# Computed minimum direct gap and effective hole mass for a set of crystals that contain selenium

The table below collects the minimum direct gap and effective hole mass of 7 crystals that contain selenium, all of which were calculated with PBEsol in SIESTA 5.4.2. The calculations start from crystal structures that had already been relaxed with HSE06.

| crystal | structure | minimum direct gap (eV) | hole mass (mₑ) |
|---|---|---|---|
| HfCu2Se3 | C2/m | 0.716 | 0.47 |
| Zn4CdSe3S2 | R3m | 1.310 | 0.27 |
| ScAgSeS | R3m | 1.547 | 0.30 |
| CuBSe2 | I-42d | 1.673 | 0.40 |
| MgZnSe2 | I-42d | 1.996 | 0.36 |
| Mg6Se5S | C2/m | 2.015 | 0.36 |
| Sr5TeSe4 | I4/m | 2.696 | 0.39 |

Of all the crystals listed, Sr5TeSe4 shows the largest minimum direct gap (2.696 eV), while the smallest minimum direct gap belongs to HfCu2Se3 (0.716 eV). No clear relation between the minimum direct gap and the effective hole mass emerges from these results.